Computed values of effective hole mass and formation energy: crystals that contain selenium

This table contains calculated effective hole mass and formation energy for 16 crystals that contain selenium. Method: r2SCAN. Program: VASP 6.6.1. Unlike the other quantities, the mean atomic mass requires no calculation beyond the formula.

```
crystal        structure  hole mass (mₑ)  formation energy (eV/atom)  mean atomic mass (u)
Mg8TeSe3S4          P3m1            0.49                      -1.482                 42.95
CuBSeS        I2_12_12_1            0.66                      -0.315                 46.35
Zn3SeS2               Cm            0.44                      -0.925                 56.54
RbCa2AsSe          I-4m2            1.36                      -1.240                 63.90
SrSeS               Cmme            0.84                      -1.488                 66.22
MgMnTeSe            Pmm2            0.88                      -1.002                 71.45
Mg2InAgSe4         I-42m            0.44                      -0.998                 73.40
Cd6SeS5             P3m1            0.45                      -0.786                 76.14
SnSeS                 Pc            0.68                      -0.400                 76.58
Cd3SeS2             P3m1            0.37                      -0.775                 80.05
Y2Se3               R-3c            0.51                      -2.186                 82.95
ZnCdSe2            P-4m2            0.26                      -0.784                 83.93
Cd10Te3Se5S2          Pm            0.26                      -0.680                 98.29
Cd6Te4SeS             P3            0.25                      -0.613                107.99
Bi2Sb2Te4SeS          Cm            0.43                      -0.236                128.29
Pb4TeSe2S         I4/mmm            0.12                      -0.607                143.30
```

Pb4TeSe2S has the smallest effective hole mass in the table, at 0.12 mₑ. The largest effective hole mass, 1.36 mₑ, is found for RbCa2AsSe. The table shows a tendency for the effective hole mass to be smaller in crystals whose mean atomic mass is higher. An exception is SnSeS: its mean atomic mass is higher than that of Zn3SeS2 (76.58 u against 56.54 u), but its effective hole mass is larger (0.68 mₑ against 0.44 mₑ).